# Calculated mean nearest-neighbour distance and surface energy of films with (11-20) faces that contain carbon

For 18 films with (11-20) faces that contain carbon, the mean nearest-neighbour distance and surface energy were calculated with PET-OMat-S using UPET 0.3.1, and the results are given in the table.

\begin{tabular}{lrrrr}
\hline
crystal & crystal structure & film & mean nearest-neighbour distance (Å) & surface energy (J/m²) \\
\hline
Si3Ge3C2(11-20) & P3m1 & 6.7 Å & 2.043 & 0.45 \\
SiGeC(11-20) & P3m1 & 6.6 Å & 1.961 & 0.97 \\
Ga3InC3(11-20) & P-6m2 & 8.6 Å & 1.992 & 1.24 \\
Si5GeC2(11-20) & R3m & 6.5 Å & 2.061 & 0.81 \\
Si3C(11-20) & R3m & 4.9 Å & 1.983 & 1.08 \\
MoSiC2(11-20) & P6\_3mc & 6.2 Å & 1.882 & 1.89 \\
Si3GeSnC3(11-20) & P3m1 & 5.0 Å & 1.915 & 1.09 \\
Si3Ge2C(11-20) & P3m1 & 7.3 Å & 2.151 & 0.58 \\
TaAlSiC(11-20) & R3m & 7.6 Å & 2.138 & 1.69 \\
In2TeC(11-20) & R3m & 7.9 Å & 2.347 & 0.38 \\
SiGePbC(11-20) & R3m & 7.7 Å & 2.054 & 0.79 \\
HfTiCN(11-20) & R3m & 6.3 Å & 2.025 & 2.85 \\
WMo2C3(11-20) & P-6m2 & 7.2 Å & 2.113 & 3.54 \\
TaMoCN(11-20) & P3m1 & 4.4 Å & 2.113 & 2.39 \\
TiAl2W3C2(11-20) & P3m1 & 4.5 Å & 2.209 & 2.50 \\
ZrV2CN2(11-20) & P3m1 & 9.1 Å & 1.994 & 1.99 \\
HfNbW2C3(11-20) & R3m & 4.7 Å & 2.079 & 2.77 \\
WSiC2(11-20) & P6\_3mc & 4.6 Å & 1.880 & 1.97 \\
\hline
\end{tabular}

A clear correlation between surface energy and mean nearest-neighbour distance is not found in the present data. The 4 crystals that contain tungsten have a mean surface energy of 2.69 J/m², compared with 1.30 J/m² for the remaining crystals. The surface energy is highest for WMo2C3(11-20) (3.54 J/m²) and lowest for In2TeC(11-20) (0.38 J/m²).